This section reports density, formation energy, minimum optical phonon frequency and maximum zone-centre phonon frequency without LO shift of 10 crystals of space group Pmn2_1, computed with MACE-MPA-0 in MACE 0.3.16.

| crystal | density (g/cm³) | formation energy (eV/atom) | min. optical phonon at Γ (cm⁻¹) | max. phonon at Γ, no LO shift (cm⁻¹) |
|---|---|---|---|---|
| GePb2C | 8.5 | 0.8939 | 32.4 | 398.3 |
| Co2SeC | 7.3 | 0.1954 | 70.7 | 430.3 |
| Mn2AlB | 5.6 | -0.1583 | 108.0 | 596.2 |
| CoNiB2 | 7.3 | -0.3085 | 161.5 | 678.5 |
| VCoAs2 | 7.3 | -0.3423 | 104.3 | 280.6 |
| TaNiSi2 | 9.4 | -0.3656 | 85.9 | 377.9 |
| Pd2SiGe | 8.4 | -0.5006 | 80.7 | 307.6 |
| GaPd2Sb | 9.2 | -0.5209 | 67.2 | 174.8 |
| TiRuO4 | 5.4 | -2.1162 | -121.5 | 696.2 |
| YHO2 | 4.3 | -2.7857 | 112.0 | 2959.3 |

There is a tendency for the maximum zone-centre phonon frequency without LO shift to be lower in crystals whose density is higher, with some exceptions. GePb2C and VCoAs2 do not follow this tendency. GePb2C has the higher density (8.5 g/cm³ against 7.3 g/cm³), but its maximum zone-centre phonon frequency without LO shift (398.3 cm⁻¹) is higher than that of VCoAs2 (280.6 cm⁻¹). In the table below, imaginary phonon frequencies are listed as negative numbers. Any such mode indicates that the structure as given is not stable.